Density of states near the Fermi level, Fermi velocity and volume per atom across crystals of two elements

The table below lists the density of states near the Fermi level, Fermi velocity and volume per atom of 21 crystals of two elements, all calculated with r2SCAN in VASP 6.6.1.

| crystal | structure | DOS within 0.2 eV of the Fermi level (states/eV per atom) | mean Fermi velocity (×10⁵ m/s) | volume per atom (Å³) |
|---|---|---|---|---|
| AlOs3 | Fm-3m | 0.98 | 2.726 | 14.1 |
| KS | rock salt | 3.63 | 1.101 | 32.8 |
| InGe | CsCl type | 0.48 | 12.742 | 22.3 |
| MgPt | R-3m | 0.41 | 8.609 | 16.0 |
| LaI2 | fluorite | 1.91 | 1.377 | 40.2 |
| CrSb | NiAs type | 0.47 | 4.491 | 21.1 |
| TaW | Fd-3m | 0.72 | 6.685 | 16.8 |
| PtSi | CsCl type | 0.29 | 10.708 | 14.3 |
| TaPd | P4/mmm | 0.72 | 5.317 | 16.1 |
| CaHg2 | P6/mmm | 0.45 | 6.496 | 25.5 |
| Al3Ag | P-6m2 | 0.31 | 10.802 | 16.3 |
| BaSi | Cmcm | 0.25 | 3.223 | 31.9 |
| Zr2Zn | I4/mmm | 0.94 | 3.347 | 20.4 |
| HfTi3 | P-6m2 | 0.86 | 3.011 | 18.6 |
| GaCu2 | I4/mmm | 0.24 | 11.241 | 12.6 |
| NiPt | R-3m | 0.63 | 5.427 | 13.4 |
| CuS | wurtzite | 0.76 | 4.383 | 17.2 |
| RuW | Imma | 0.98 | 3.425 | 15.1 |
| IrO2 | fluorite | 0.45 | 4.724 | 10.0 |
| NbGa2 | P6/mmm | 0.50 | 4.643 | 15.9 |
| TiGa | P4/nmm | 0.89 | 2.667 | 16.3 |

There is a general tendency in the table for a higher Fermi velocity to go with a lower density of states near the Fermi level, although it does not hold for every pair. It does not hold for TaW against BaSi: Fermi velocity 6.685 ×10⁵ m/s against 3.223 ×10⁵ m/s, but density of states near the Fermi level 0.72 states/eV per atom against 0.25 states/eV per atom, so the density of states near the Fermi level of TaW is higher.